The table lists the refractive index at 193 nm and lattice parameter b of 9 crystals of space group Amm2, as calculated with PBEsol in VASP. The mean atomic mass is not a result of the calculations, but follows directly from the formula.

| crystal | refractive index at 193 nm | b (Å) | mean atomic mass (u) |
|---|---|---|---|
| AlAgTe2 | 1.261 | 8.769 | 98 |
| Ag2HgSnSe2S2 | 1.997 | 8.290 | 95 |
| AlAgSe2 | 1.854 | 8.143 | 73 |
| Li8GeSnO8 | 2.143 | 7.971 | 21 |
| Ba3SnO4 | 2.076 | 7.881 | 74 |
| Ba3PbO4 | 1.901 | 7.814 | 85 |
| AlAgS2 | 2.377 | 7.626 | 50 |
| Zr2TiMoN2 | 1.746 | 7.618 | 59 |
| ScB3N4 | 2.502 | 6.998 | 17 |

The highest refractive index at 193 nm in the table belongs to ScB3N4, at 2.502, and the lowest to AlAgTe2, at 1.261. On the whole, a higher mean atomic mass goes together with a lower refractive index at 193 nm in this table. An exception is found in Ag2HgSnSe2S2 and Zr2TiMoN2: although the mean atomic mass of Ag2HgSnSe2S2 is higher (95 u against 59 u), its refractive index at 193 nm is higher than that of Zr2TiMoN2 (1.997 against 1.746).